Sheets that contain gallium: calculated interlayer binding energy and band gap

For 18 sheets that contain gallium, the interlayer binding energy and band gap were calculated in VASP at the PBE+D3(BJ) level and are listed below.

\begin{tabular}{lrrr}
\hline
crystal & form & binding energy of the two layers (J/m²) & band gap (eV) \\
\hline
Ga2TeSe & parallel, Se over Te & 0.193 & 0.9 \\
GaSbSe2S & parallel, Se over S & 0.225 & 0.5 \\
GaInS2 & parallel, S over In & 0.288 & 1.5 \\
Ga2SeS & parallel, Se over Ga & 0.288 & 1.7 \\
GaS & parallel, S over Ga & 0.288 & 2.1 \\
GaInSeS & parallel, S over a hollow & 0.291 & 1.2 \\
GaCBr & parallel, Br over Ga & 0.292 & 0.0 \\
GaInSe2 & parallel, Se over a hollow & 0.293 & 1.0 \\
GaSe & turned 180°, Se over a hollow & 0.296 & 1.5 \\
GaInTeSe & turned 180°, Se over In & 0.298 & 0.2 \\
GaInTeS & parallel, S over Ga & 0.300 & 1.0 \\
GaInTe2 & turned 180°, Te over Ga & 0.302 & 0.8 \\
GaSbTeSe2 & parallel, Se over Te & 0.303 & 0.0 \\
GaTe & parallel, Te over a hollow & 0.307 & 0.9 \\
GaIn2Se4 & parallel, Se over In & 0.310 & 0.0 \\
GaTlTeSe & parallel, Te over a hollow & 0.337 & 0.0 \\
ScGaS3 & parallel, S over Ga & 0.342 & 0.0 \\
GaInO2 & turned 180°, O over In & 0.571 & 0.0 \\
\hline
\end{tabular}

By and large, band gap decreases as interlayer binding energy increases across these crystals. Compare GaSe with GaSbSe2S. The interlayer binding energy of GaSe is higher (0.296 J/m² against 0.225 J/m²), yet its band gap (1.5 eV) is larger than that of GaSbSe2S (0.5 eV). Likewise, GaTe shows a higher interlayer binding energy than GaCBr (0.307 J/m² vs. 0.292 J/m²), while its band gap is larger (0.9 eV vs. 0.0 eV). Of all entries, GaInO2 has the highest interlayer binding energy at 0.571 J/m², while Ga2TeSe has the lowest at 0.193 J/m².